Calculated values of elastic constant C12 and lattice parameter a for crystals of the CsCl type

Using LAMMPS, MEAM calculations were carried out for 8 crystals of the CsCl type. The table holds their calculated elastic constant C12 and lattice parameter a. The mean atomic mass in the table was not a calculated result but followed from the formula.

```
crystal  mean atomic mass (u)  C12 (GPa)  a (Å)
YMg                      56.6       35.0   3.76
AlCo                     43.0      110.1   2.86
TiNi                     53.3      120.1   2.97
AlNi                     42.8      137.2   2.88
MnCo                     56.9      174.6   2.83
FeCo                     57.4      195.7   2.86
FePd                     81.1      359.6   2.97
CoPt                    127.0      441.7   2.98
```

CoPt had the highest elastic constant C12, at 441.7 GPa, and YMg the lowest, at 35.0 GPa. The elastic constant C12 mostly rose with the mean atomic mass across the table. YMg and AlNi went against this tendency. YMg had the higher mean atomic mass (56.6 u against 42.8 u), yet its elastic constant C12 (35.0 GPa) was lower than that of AlNi (137.2 GPa).